This covers 15 films that contain strontium. For each one the table gives surface energy and work function, calculated with PBEsol in GPAW.

| crystal | crystal structure | film | surface energy (J/m²) | work function (eV) |
|---|---|---|---|---|
| SrGaCu2(11-20) | R-3m | 6.3 Å | 1.06 | 3.51 |
| SrPdPtAs2(110) | P4/nmm | 6.6 Å | 0.91 | 4.02 |
| SrCu2O3(100) | Pmmn | 3.9 Å | 0.98 | 4.54 |
| Sr2N(11-20) | R-3m | 5.7 Å | 0.69 | 2.31 |
| SrAg2As2(100) | P4/nmm | 8.8 Å | 0.81 | 4.13 |
| SrAl2Si2(10-11) | P-3m1 | 6.5 Å | 0.67 | 3.59 |
| Ba2SrSi6(11-20) | P-3m1 | 4.0 Å | 0.74 | 3.58 |
| SrCu2Sb2(100) | P4/nmm | 9.0 Å | 0.71 | 4.07 |
| Sr5Mg(10-10) | R32 | 8.1 Å | 0.38 | 2.63 |
| Sr2Si(010) | Pnma | 5.1 Å | 0.49 | 2.17 |
| SrPb(010) | Cmcm | 12.2 Å | 0.36 | 2.34 |
| Sr4BiSb(100) | I4mm | 10.0 Å | 0.49 | 2.45 |
| SrAl2Ga2(010) | Imm2 | 8.9 Å | 0.84 | 3.79 |
| SrGa2CdPd(100) | P4/nmm | 6.6 Å | 0.97 | 3.62 |
| Ba4Sr(100) | I4/m | 10.8 Å | 0.40 | 2.36 |

Crystals with a higher surface energy mostly have a larger work function as well. It's a tendency, not a rule. Compare SrGaCu2(11-20) with SrCu2Sb2(100). SrGaCu2(11-20) has a higher surface energy (1.06 J/m² against 0.71 J/m²). Its work function, though, is smaller: 3.51 eV against 4.07 eV. There is a further exception in Sr2N(11-20) and Sr5Mg(10-10). Sr2N(11-20) has the higher surface energy (0.69 J/m² against 0.38 J/m²), but its work function of 2.31 eV is smaller than the 2.63 eV of Sr5Mg(10-10). Of all these crystals, SrGaCu2(11-20) has the highest surface energy and SrPb(010) the lowest. The values are 1.06 J/m² and 0.36 J/m².